Calculations with SevenNet-l3i5 in SevenNet 0.13.0 give the maximum zone-centre phonon frequency without LO shift, elastic constant C44 and mean nearest-neighbour distance shown here. The set holds 11 crystals that contain oxygen.

| crystal | structure | max. phonon at Γ, no LO shift (cm⁻¹) | C44 (GPa) | mean nearest-neighbour distance (Å) |
|---|---|---|---|---|
| La3AlO6 | R32 | 582.8 | 43 | 2.15 |
| HfTiO2 | P-6 | 590.0 | 121 | 2.11 |
| TiVPb2O6 | P4/mmm | 632.4 | 78 | 2.13 |
| Sr3Nb2SnO9 | P4/mmm | 639.2 | 53 | 2.22 |
| BeCu3O4 | P3m1 | 668.6 | 13 | 1.83 |
| Sr2TaRuO6 | P4/mmm | 739.6 | 54 | 2.14 |
| NaYGe2O6 | P4/mmm | 758.1 | 107 | 2.03 |
| NbAlPb2O6 | Fm-3m | 781.5 | 90 | 2.13 |
| MgAl4CdO8 | F-43m | 810.2 | 109 | 1.96 |
| Ca2TiMoO6 | Fm-3m | 814.3 | 1 | 2.12 |
| LaIn3B4O12 | R32 | 1236.3 | 32 | 1.55 |

Compare the two ends. HfTiO2 shows the highest elastic constant C44, 121 GPa. Ca2TiMoO6 shows the lowest elastic constant C44, 1 GPa. Compare elastic constant C44 with maximum zone-centre phonon frequency without LO shift. No clear pattern emerges in this table.